### Computed values of substitution energy, maximum gap near the Fermi level and change in volume per atom across point defects in crystals that contain cadmium

The table below lists the substitution energy, maximum gap near the Fermi level and change in volume per atom of 9 point defects in crystals that contain cadmium, calculated with PBEsol in VASP 6.6.1.

| crystal | crystal structure | defect | substitution energy (eV) | max. gap near the Fermi level (eV) | change in volume (%) |
|---|---|---|---|---|---|
| Zn3Cd2S5 | R3m | B-doped, cell of 30 atoms | 3.18 | 1.01 | -1.8 |
| MgCdSn2O6 | R3 | Zn-doped, cell of 40 atoms | -0.37 | 1.75 | -1.4 |
| CdTe | wurtzite | As-doped, cell of 36 atoms | 1.40 | 0.65 | -1.4 |
| MgZn2CdS4 | P3m1 | Ag-doped, cell of 32 atoms | 1.71 | 1.43 | -0.9 |
| MgCdTe2 | P-4m2 | Ag-doped, cell of 32 atoms | 2.26 | 1.23 | -0.6 |
| CdZnS2 | P-4m2 | Ga-doped, cell of 32 atoms | 0.92 | 1.30 | 0.0 |
| AlCdAsSe | R3m | Hg-doped, cell of 28 atoms | 2.01 | 0.76 | 1.5 |
| CdSe | wurtzite | Lu-doped, cell of 36 atoms | -1.40 | 0.64 | 1.6 |
| MgZnCdO3 | Cm | Cl-doped, cell of 24 atoms | 2.19 | 0.63 | 6.0 |

No clear relation between the change in volume per atom and the substitution energy can be seen in this table. The mean substitution energy is 2.00 eV for the 4 crystals that contain zinc and 0.78 eV for all other crystals in the table. No crystal in the table exceeds the substitution energy of B-doped Zn3Cd2S5, which is 3.18 eV, and none falls below that of Lu-doped CdSe, which is -1.40 eV. Only neutral defects are considered, and the energies refer to exchange of atoms with the pure elements.